Density of states near the Fermi level and change in volume per atom computed for point defects in crystals that contain niobium

Below are density of states near the Fermi level and change in volume per atom of 11 point defects in crystals that contain niobium. All values were calculated with PBEsol using VASP.

| crystal | crystal structure | defect | DOS within 0.4 eV of the Fermi level (states/eV per atom) | change in volume (%) |
|---|---|---|---|---|
| TaNbCo6 | P4/mmm | Mo-doped, cell of 32 atoms | 1.02 | −0.518 |
| TaNbN2 | P-6m2 | C-doped, cell of 36 atoms | 0.22 | 0.196 |
| Nb2InC | P6_3/mmc | B-doped, cell of 32 atoms | 0.42 | 0.522 |
| TaNb2CN2 | I4mm | P-doped, cell of 30 atoms | 0.41 | 3.507 |
| Ti2NbAs2C | P3m1 | Mn-doped, cell of 24 atoms | 0.58 | −1.813 |
| TaNb3As2P2 | Cm | 25% S | 0.28 | −0.328 |
| ZrHf2NbN4 | Cmmm | Cl-doped, cell of 32 atoms | 0.34 | 3.039 |
| TaNb2N3 | P-6m2 | W-doped, cell of 24 atoms | 0.10 | −0.564 |
| TiNbSi2 | Immm | 6.25% As, +0.5% biaxial strain in the (001) plane | 0.52 | 0.056 |
| Nb3C2I | P-3m1 | 8.33% W | 0.50 | −0.514 |
| NbCu2 | cubic Laves | Fe-doped, cell of 24 atoms | 1.19 | −0.322 |

In this set, change in volume per atom shows no clear dependence on density of states near the Fermi level. Mean change in volume per atom: 1.544 % for the 4 entries that contain nitrogen, −0.417 % for the rest.